Results for aluminium-doped crystals: change in volume per atom and substitution energy

Each row gives change in volume per atom and substitution energy for one of 14 aluminium-doped crystals. The values come from MACE-MPA-0 calculations in MACE 0.3.16.

| crystal | crystal structure | defect | change in volume (%) | substitution energy (eV) |
|---|---|---|---|---|
| C | diamond | Al-doped, cell of 32 atoms | 4.351 | 5.398 |
| ScNi2 | cubic Laves | Al-doped, cell of 24 atoms | 1.438 | -0.332 |
| Si | diamond | Al-doped, cell of 32 atoms | 1.057 | 0.499 |
| HgZnTe2 | P6_3mc | Al-doped, cell of 32 atoms | 0.882 | 0.452 |
| CoSi2 | fluorite | Al-doped, cell of 24 atoms | 0.816 | 0.065 |
| Si3GeC2 | I-4m2 | Al-doped, cell of 30 atoms | 0.738 | -0.087 |
| WSi2 | I4/mmm | Al-doped, cell of 27 atoms | 0.598 | 0.272 |
| NiSi | Pnma | Al-doped, cell of 32 atoms | 0.568 | -0.060 |
| Si3GeO8 | Immm | Al-doped, cell of 36 atoms | 0.561 | 0.029 |
| Hf2ZnCuSi4 | P-4m2 | Al-doped, cell of 32 atoms | 0.116 | -0.225 |
| SiGe5N8 | R-3m | Al-doped, cell of 28 atoms | -0.402 | -2.602 |
| Au | fcc | Al-doped, cell of 27 atoms | -0.486 | -0.865 |
| InTe | I4/mcm | Al-doped, cell of 32 atoms | -0.537 | -0.346 |
| InSb | zinc blende | Al-doped, cell of 32 atoms | -1.277 | -0.090 |

Of all crystals listed, Al-doped C has the largest change in volume per atom (4.351 %) and Al-doped InSb the smallest (-1.277 %). The change in volume per atom and the substitution energy tend to increase together in this table. Al-doped ScNi2 and Al-doped WSi2 go against this tendency. Al-doped ScNi2 has the larger change in volume per atom of the two (1.438 % against 0.598 %). Yet its substitution energy is lower: -0.332 eV against 0.272 eV. Each defect is neutral. Its energy assumes that atoms are exchanged with the pure elements.